The table below lists the degree of spin polarisation near the Fermi level, density and volume per atom of 7 crystals of two elements, all of which I calculated with LDA in VASP 6.6.1. Compared with measured values, volumes from LDA are usually slightly too small, and the densities slightly too high as a result.

| crystal | structure | degree of spin polarisation (%) | density (g/cm³) | volume per atom (Å³) |
|---|---|---|---|---|
| FeRu | Cmmm | 10 | 10.6 | 12.28 |
| MnAg | CsCl type | 60 | 9.1 | 14.93 |
| Co3Pd | Pmm2 | 61 | 10.5 | 11.22 |
| DyY | CsCl type | 62 | 7.1 | 29.21 |
| CdCo | P6/mmm | 55 | 8.8 | 16.13 |
| Fe2Pd3 | R-3m | 40 | 10.9 | 13.13 |
| DyY | R-3m | 76 | 7.3 | 28.55 |

There is a rough trend in the table. The crystals with a higher density usually have a smaller volume per atom. For Fe2Pd3 and Co3Pd, the relation is reversed. The density of Fe2Pd3 is higher (10.9 g/cm³ against 10.5 g/cm³), but its volume per atom is larger (13.13 Å³ against 11.22 Å³). I found that Fe2Pd3 is the denser crystal even though its atoms take up more room than those of Co3Pd. This is because the mean atomic mass of Fe2Pd3 is 86.2 u, while that of Co3Pd is 70.8 u. As density is mean atomic mass over volume per atom, the heavier atoms are the reason.